### Calculated bulk modulus and Debye temperature of crystals that contain iridium

Using UPET with PET-MAD-S 1.6, the bulk modulus and Debye temperature were calculated for 7 crystals that contain iridium, and the results are collected below.

| crystal | bulk modulus (GPa) | elastic Debye temperature (K) |
|---|---|---|
| IrMoO5 (Pmma) | 210.2 | 415 |
| IrSi (P2_13) | 213.3 | 337 |
| TiIrSi2 (P2_1/m) | 170.5 | 393 |
| NbCu2Ir (P4/mmm) | 184.0 | 270 |
| PtIrW2 (Pmm2) | 274.6 | 357 |
| AlIr2W (P4/mmm) | 235.9 | 400 |
| MgZrAlIr (F-43m) | 132.7 | 348 |

Comparing bulk modulus with Debye temperature across the table reveals no clear trend. In terms of Debye temperature, IrMoO5 (415 K) and NbCu2Ir (270 K) mark the two ends of the range.